Below are maximum zone-centre phonon frequency without LO shift, elastic constant C12, Young's modulus and mean nearest-neighbour distance for 7 crystals of two elements. All numbers come from PET-OMat-S calculations run in UPET.

```
crystal	structure	max. phonon at Γ, no LO shift (cm⁻¹)	C12 (GPa)	Young's modulus (GPa)	mean nearest-neighbour distance (Å)
Li3Zn	Fm-3m	371.1	21.0	20.84	2.769
ThFe2	cubic Laves	216.1	62.6	36.91	2.756
Hf3As4	I-43d	197.7	80.6	132.54	2.762
Zr3N2	R3m	477.7	95.5	155.48	2.269
TaW7	P-4m2	254.5	148.2	307.50	2.627
NbW8	I4/mmm	246.8	182.2	326.75	2.750
Pd2Pt7	P-31m	183.3	198.0	114.48	2.790
```

The mean nearest-neighbour distance ranges from 2.269 Å for Zr3N2 to 2.790 Å for Pd2Pt7. In general, the Young's modulus falls as the mean nearest-neighbour distance rises, with a few departures. Not every pair fits. NbW8 has 2.750 Å for the mean nearest-neighbour distance and Zr3N2 has 2.269 Å, but the Young's modulus of NbW8 (326.75 GPa) is higher than that of Zr3N2 (155.48 GPa). ThFe2 and NbW8 have nearly the same mean nearest-neighbour distance (2.756 Å and 2.750 Å) but clearly different Young's moduli: 36.91 GPa and 326.75 GPa.